For 13 crystals of space group Imma, the table gives the formation energy, volume per atom and density as calculated with MACE-MPA-0 in MACE. No calculation is needed for the mean atomic mass, which follows from the formula.

```
crystal	formation energy (eV/atom)	volume per atom (Å³)	density (g/cm³)	mean atomic mass (u)
WMo	0.00	15.85	14.7	139.90
LuGaSn	-0.32	23.62	8.5	121.13
InSn	0.02	27.36	7.1	116.76
HfSnSe4	-0.82	27.87	6.1	102.18
GeSn3Se4	-0.37	27.07	5.7	93.08
TiSnSe4	-0.70	26.03	5.1	80.41
HfSnS4	-0.95	23.94	4.9	70.91
HfSnO4	-2.49	15.78	6.3	60.20
Y2BiSbO7	-2.54	14.20	6.6	56.41
BaZrO3	-3.38	15.41	6.0	55.31
LaNdZr2O7	-3.61	14.47	6.0	52.51
SrRuO3	-1.92	12.55	6.3	47.34
FeNiB2	-0.27	7.85	7.2	34.04
```

Where the volume per atom is larger, the mean atomic mass is mostly higher too. A counterexample is GeSn3Se4, whose volume per atom of 27.07 Å³ is larger than the 15.85 Å³ of WMo, while its mean atomic mass, 93.08 u, is lower than the 139.90 u found for WMo.